### Crystals of two elements: volume per atom and maximum zone-centre phonon frequency without LO shift

Calculations with PBEsol in the unnamed plane-wave code provided the volume per atom and maximum zone-centre phonon frequency without LO shift for the 15 crystals of two elements in the following table.

```
crystal   structure  volume per atom (Å³)  max. phonon at Γ, no LO shift (cm⁻¹)
EuB6          Pm-3m                10.038                                1285.5
Si2C3           R3m                 9.690                                1107.4
Si3N4          P31c                10.522                                1013.1
TaC         WC type                11.309                                 523.7
Si5Ge3         Amm2                20.959                                 483.9
Ge3P4          P31c                21.265                                 388.8
Cu3Pd    Cu3Au type                12.195                                 250.2
NbV       CsCl type                15.296                                 242.4
Ta3W5         Im-3m                16.270                                 211.5
CuAu2        I4/mmm                15.151                                 201.1
ThAu2        P6/mmm                21.931                                 146.0
ThSb2        P4/nmm                28.554                                 145.1
LaIn3    Cu3Au type                26.012                                 144.7
LuIn3    Cu3Au type                23.127                                 143.1
SnS       rock salt                23.635                                  37.9
```

There is a tendency for the maximum zone-centre phonon frequency without LO shift to be lower where the volume per atom is larger. Compared with CuAu2, Ge3P4 has the larger volume per atom (21.265 Å³ against 15.151 Å³), but its maximum zone-centre phonon frequency without LO shift, 388.8 cm⁻¹, is higher than the 201.1 cm⁻¹ of CuAu2.

In the data for Si5Ge3 and Cu3Pd, too, the tendency does not hold. The volume per atom is larger for Si5Ge3 (20.959 Å³) than for Cu3Pd (12.195 Å³), yet the maximum zone-centre phonon frequency without LO shift of Si5Ge3 is higher, with 483.9 cm⁻¹ against 250.2 cm⁻¹. Split by whether they contain silicon, the crystals give mean values of maximum zone-centre phonon frequency without LO shift of 868.1 cm⁻¹ for the 3 that do and 310.0 cm⁻¹ for those that do not. Of all entries, EuB6 has the highest maximum zone-centre phonon frequency without LO shift (1285.5 cm⁻¹) and SnS the lowest (37.9 cm⁻¹).